Crystals that contain iron: calculated mean nearest-neighbour distance, net spin moment per atom and density

We calculated the mean nearest-neighbour distance, net spin moment per atom and density of 8 crystals that contain iron using PBE as implemented in Quantum ESPRESSO, and the results are collected in the following table.

| crystal | mean nearest-neighbour distance (Å) | net moment per atom (μB) | density (g/cm³) |
|---|---|---|---|
| Fe6PtGe (P4/mmm) | 2.56 | 1.85 | 10.03 |
| FeNi (I4_1/amd) | 2.51 | 1.69 | 8.35 |
| Mn2FeNi9 (P4/mmm) | 2.51 | 1.26 | 8.51 |
| LaFeO3 (P3m1) | 2.09 | 1.00 | 5.62 |
| Mg6CdFeO8 (P4/mmm) | 2.13 | 0.25 | 4.41 |
| FeCo3S8 (R-3) | 2.21 | 0.25 | 4.95 |
| FeHSe2 (Pnnm) | 1.89 | 0.23 | 6.23 |
| LaFeO3 (R-3c) | 2.09 | 0.00 | 6.56 |

The net spin moment per atom is largest for Fe6PtGe (1.85 μB) and smallest for LaFeO3 (R-3c) (0.00 μB). Across the table, the net spin moment per atom generally follows the mean nearest-neighbour distance: where the mean nearest-neighbour distance is larger, the net spin moment per atom is usually larger too. For Mg6CdFeO8 and LaFeO3 (P3m1) the tendency does not hold. With 2.13 Å, the mean nearest-neighbour distance of Mg6CdFeO8 is larger than the 2.09 Å of LaFeO3 (P3m1), yet its net spin moment per atom, 0.25 μB, is smaller than 1.00 μB. A mean net spin moment per atom of 0.42 μB is found for the 3 crystals that contain oxygen, against 1.06 μB for the remaining crystals.